The ionisation energy and minimum direct gap in this table were calculated for 8 films that contain selenium with PBEsol. The calculations were run in VASP. The calculations start from structures that had been relaxed beforehand with LDA.

\begin{tabular}{lrrrr}
\hline
crystal & crystal structure & film & ionisation energy (eV) & minimum direct gap (eV) \\
\hline
TlSe(101) & I4/mcm & 10.3 Å & 4.9 & 0.75 \\
Cd3TeSe2(10-10) & – & 11 Å, Te at the surface & 5.0 & 0.77 \\
Hg2TeSe(11-20) & P3m1 & 8.8 Å & 5.2 & 0.80 \\
Ge3Se2O4(101) & – & 7 Å, Se at the surface & 5.2 & 0.86 \\
CdSe(10-10) & – & 11 Å, Se at the surface & 5.6 & 1.17 \\
Cd2TeSe(11-20) & P3m1 & 8.8 Å & 5.5 & 1.60 \\
BiSeI(010) & Pnma & 4.2 Å & 6.0 & 1.90 \\
Zn3Cd2Se2S3(11-20) & R3m & 5.9 Å & 5.9 & 2.19 \\
\hline
\end{tabular}

Of all entries, TlSe(101) has the smallest minimum direct gap at 0.75 eV, and Zn3Cd2Se2S3(11-20) the largest at 2.19 eV. Crystals with a larger minimum direct gap mostly also have a higher ionisation energy. Cd2TeSe(11-20) goes against this trend. Its minimum direct gap is larger than that of CdSe(10-10), 1.60 eV against 1.17 eV. Yet its ionisation energy is lower, 5.5 eV against 5.6 eV.